Calculated elastic constant C44 and Debye temperature for crystals that contain silicon

This table holds calculated elastic constant C44 and Debye temperature for 10 crystals that contain silicon. The calculations used PET-OMAD-S and were run in UPET.

| crystal | structure | C44 (GPa) | elastic Debye temperature (K) |
|---|---|---|---|
| Si7Sn5 | P3m1 | 19 | 270.6 |
| SrSi2 | R-3m | 41 | 394.0 |
| ZrNbSiC | R3m | 48 | 412.9 |
| Hf3Si3N8 | P-6 | 50 | 393.7 |
| V2SiC | P4/mmm | 66 | 653.9 |
| SrCu2Si2 | I4/mmm | 68 | 428.3 |
| ScNi2Si2 | I4/mmm | 75 | 453.7 |
| Co2RuSi3 | P4/mmm | 96 | 514.2 |
| Si2BP | I-42d | 103 | 743.2 |
| FeSi | CsCl type | 139 | 654.6 |

The elastic constant C44 and the Debye temperature tend to move together in this set: crystals with a higher elastic constant C44 usually have a higher Debye temperature. Against this trend, ScNi2Si2 has a Debye temperature of 453.7 K, which is lower than the 653.9 K of V2SiC, although its elastic constant C44 of 75 GPa is higher than the 66 GPa of V2SiC. At the top of the Debye temperature range is Si2BP with 743.2 K, and at the bottom is Si7Sn5 with 270.6 K.